Table of gap between filled and empty levels, distance to the site's neighbours and substitution energy, gallium-doped crystals

The table gives gap between filled and empty levels, distance to the site's neighbours and substitution energy of 12 gallium-doped crystals. These are calculated values, obtained with HSE06 in the unnamed code.

```
crystal,crystal structure,defect,gap between filled and empty levels (eV),mean distance to neighbours (Å),substitution energy (eV)
CuAgHgGeTe4,I-4,"Ga-doped, cell of 32 atoms",0.000,2.6334,-0.52
InBiO3,R3c,"Ga-doped, cell of 40 atoms",4.311,2.0575,-0.50
ZnAg2GeTe4,I-4,"Ga-doped, cell of 32 atoms",0.000,2.6286,-0.30
InAg2BSe4,I-4,"Ga-doped, cell of 32 atoms",1.606,2.4486,-0.10
AlAgTe2,I-42d,"Ga-doped, cell of 32 atoms",1.905,2.6414,0.39
CdSnP2,I-42d,"Ga-doped, cell of 32 atoms",0.000,2.4113,0.60
Al6C3N2,R-3m,"Ga-doped, cell of 44 atoms",0.329,1.9314,1.29
MgSe,wurtzite,"Ga-doped, cell of 48 atoms",0.507,2.6291,2.68
Y2C3N6,C2/m,"Ga-doped, cell of 33 atoms",0.898,1.7230,3.87
ZnCN2,I-42d,"Ga-doped, cell of 32 atoms",1.875,1.7561,4.00
In2Si2O7,Fd-3m,"Ga-doped, cell of 44 atoms",0.000,1.9628,5.31
ZrSiO4,I4_1/amd,"Ga-doped, cell of 36 atoms",0.000,1.7924,7.05
```

Ga-doped AlAgTe2 has the largest distance to the site's neighbours in the table, at 2.6414 Å. Ga-doped Y2C3N6 has the smallest, at 1.7230 Å. Crystals with a higher substitution energy mostly have a smaller distance to the site's neighbours. Ga-doped MgSe and Ga-doped InBiO3 do not fit. With 2.68 eV against −0.50 eV, Ga-doped MgSe has the higher substitution energy. Its distance to the site's neighbours, 2.6291 Å, is nonetheless larger than that of Ga-doped InBiO3, 2.0575 Å. Mean distance to the site's neighbours: 2.6345 Å for the 3 crystals that contain tellurium, 2.0791 Å for the rest.

Defects are taken as neutral, and atoms are exchanged with the pure elements in the energies given.